## Crystals that contain magnesium and their calculated refractive index and band gap

Listed below are refractive index and band gap for 6 crystals that contain magnesium. None of the values is measured, since all come from PBEsol calculations in Quantum ESPRESSO. The geometries used here come from an earlier relaxation with PBE. A known tendency of PBEsol is to give band gaps below the measured ones.

```
crystal	structure	long-wavelength refractive index	band gap (eV)
MgF2	rutile	1.4	6.702
Na2MgC2O6	R-3	1.6	4.398
Mg4ZrN4	P-43m	2.4	2.387
MgTe	zinc blende	2.4	2.217
Mg2TeSe	P-4m2	2.3	1.819
SrMg2N2	P-3m1	2.5	1.669
```

The data show a tendency for the refractive index and the band gap to move in opposite directions. A crystal with a higher refractive index mostly has a smaller band gap. The trend does not hold for Mg4ZrN4 relative to Mg2TeSe. The refractive index is higher for Mg4ZrN4 (2.4) than for Mg2TeSe (2.3). The band gap of Mg4ZrN4 (2.387 eV) is nonetheless larger than that of Mg2TeSe (1.819 eV). Across the table, the band gap is largest for MgF2 and smallest for SrMg2N2. The two values are 6.702 eV and 1.669 eV.